**Crystals with the wurtzite structure, shear modulus, transverse speed of sound and lattice parameter a**

The table below lists shear modulus, transverse speed of sound and lattice parameter a for 15 crystals with the wurtzite structure, all calculated with r2SCAN in VASP.

```
crystal,shear modulus (GPa),transverse speed of sound (km/s),a (Å)
PtSi,11.1,1.070,3.611
HgTe,13.4,1.322,4.645
HgS,14.6,1.407,4.201
AcN,18.0,1.498,4.291
CdTe,13.6,1.550,4.632
CuO,20.7,1.865,3.099
MgTe,13.4,1.898,4.573
LaN,21.4,1.921,4.157
InAs,28.2,2.264,4.310
TaN,78.8,2.515,3.138
BeTe,42.2,2.907,3.989
GaAs,46.7,2.976,3.994
SiGe,63.5,4.030,3.910
GeC,162.3,5.248,3.222
BN,403.9,10.766,2.547
```

Of all crystals in the table, BN has the highest transverse speed of sound (10.766 km/s) and PtSi the lowest transverse speed of sound (1.070 km/s). On the whole, crystals with a higher transverse speed of sound also have a higher shear modulus, though not every pair follows this. Not every pair follows it. For MgTe the transverse speed of sound is 1.898 km/s and for AcN it is 1.498 km/s, but the shear modulus of MgTe (13.4 GPa) is lower than that of AcN (18.0 GPa). GaAs also goes against the trend when compared with TaN. It has the higher transverse speed of sound, 2.976 km/s to 2.515 km/s, and still its shear modulus of 46.7 GPa is lower than the 78.8 GPa found for TaN.